The gap between filled and empty levels and maximum shift of a host atom given here for 13 oxygen vacancies were obtained by calculation, with r2SCAN as the method and the unnamed code as the code.

| crystal | crystal structure | defect | gap between filled and empty levels (eV) | max. shift of a host atom (Å) |
|---|---|---|---|---|
| Sr3As2O8 | R-3m | O vacancy (3-fold site), cell of 51 atoms | 4.0 | 0.292 |
| Cd2SnO4 | Pbam | O vacancy (5-fold site), cell of 27 atoms | 0.3 | 0.113 |
| Sc2GaInO6 | R3 | O vacancy (site 1 of 2), cell of 39 atoms | 2.7 | 0.545 |
| BeTeO4 | I-4 | O vacancy, cell of 29 atoms | 2.5 | 0.511 |
| Li6PBrO5 | F-43m | O vacancy (4-fold site), cell of 51 atoms | 5.2 | 0.141 |
| YNbO4 | C2/c | O vacancy (3-fold site), cell of 23 atoms | 1.1 | 0.222 |
| YTaSi2O8 | I-4m2 | O vacancy (site 1 of 2), cell of 35 atoms | 2.1 | 0.156 |
| LiH3C3N3ClO3 | R3m | O vacancy, cell of 27 atoms | 3.8 | 0.215 |
| HfGeO4 | I4_1/a | O vacancy, cell of 23 atoms | 3.3 | 0.311 |
| AlCuO2 | P6_3/mmc | O vacancy, −2.4% biaxial strain in the (0001) plane, cell of 31 atoms | 2.0 | 0.344 |
| Nb2O5 | Pbam | O vacancy (site 3 of 3), cell of 27 atoms | 0.0 | 0.529 |
| SnO2 | P4_2/nmc | O vacancy, cell of 23 atoms | 1.7 | 0.267 |
| Ca3GeO | Imma | O vacancy, cell of 29 atoms | 0.5 | 0.090 |

The largest maximum shift of a host atom in this set belongs to the O vacancy in Sc2GaInO6 (0.545 Å), and the smallest maximum shift of a host atom belongs to the O vacancy in Ca3GeO (0.090 Å). The gap between filled and empty levels gives little indication of the maximum shift of a host atom here, since the two do not follow each other in any clear way.